The table lists maximum gap near the Fermi level and distance to the site's neighbours for 13 point defects in crystals that contain tin. All values were calculated with PBE in VASP.

<table>
<tr><th>crystal</th><th>crystal structure</th><th>defect</th><th>max. gap near the Fermi level (eV)</th><th>mean distance to neighbours (Å)</th></tr>
<tr><td>Ge2SnTeSe2</td><td>P3m1</td><td>12.5% P</td><td>0.263</td><td>2.84</td></tr>
<tr><td>Cu2ZnSnS4</td><td>I-4</td><td>In-doped, cell of 32 atoms</td><td>0.274</td><td>2.49</td></tr>
<tr><td>Li2ZnSnSe4</td><td>I-4</td><td>Fe-doped, cell of 32 atoms</td><td>0.539</td><td>2.42</td></tr>
<tr><td>Sn2SeS3</td><td>Imm2</td><td>I-doped, cell of 24 atoms</td><td>0.574</td><td>3.08</td></tr>
<tr><td>SnSe2</td><td>–</td><td>4.17% Br, sheet</td><td>0.716</td><td>2.98</td></tr>
<tr><td>ZnSnO3</td><td>R32</td><td>Sb-doped, cell of 40 atoms</td><td>0.769</td><td>2.06</td></tr>
<tr><td>Sn3SeS5</td><td>–</td><td>20% I, sheet</td><td>1.215</td><td>3.12</td></tr>
<tr><td>HfSnO4</td><td>Cmmm</td><td>Bi-doped, cell of 24 atoms</td><td>1.228</td><td>2.23</td></tr>
<tr><td>TiSnPb2O6</td><td>I4mm</td><td>8.33% F</td><td>1.261</td><td>2.24</td></tr>
<tr><td>Si4SnC5</td><td>R3m</td><td>Ga-doped, cell of 30 atoms</td><td>1.325</td><td>2.06</td></tr>
<tr><td>SnO2</td><td>Cmmm</td><td>Ti-doped, −2.4% biaxial strain in the (110) plane, cell of 24 atoms</td><td>1.554</td><td>1.98</td></tr>
<tr><td>HfZn2SnO6</td><td>R3</td><td>Sb-doped, cell of 40 atoms</td><td>1.854</td><td>2.13</td></tr>
<tr><td>HfSiSn2O8</td><td>C2/m</td><td>Al-doped, cell of 36 atoms</td><td>2.364</td><td>1.97</td></tr>
</table>

Where the maximum gap near the Fermi level is larger, the distance to the site's neighbours is usually smaller. The trend is not followed by Sn3SeS5 with 20% I and In-doped Cu2ZnSnS4. The maximum gap near the Fermi level of Sn3SeS5 with 20% I is larger (1.215 eV, against 0.274 eV for In-doped Cu2ZnSnS4), while the distance to the site's neighbours of Sn3SeS5 with 20% I, at 3.12 Å, is larger than the 2.49 Å of In-doped Cu2ZnSnS4. A mean distance to the site's neighbours of 2.89 Å is found for the 5 crystals that contain selenium, against 2.15 Å for the rest.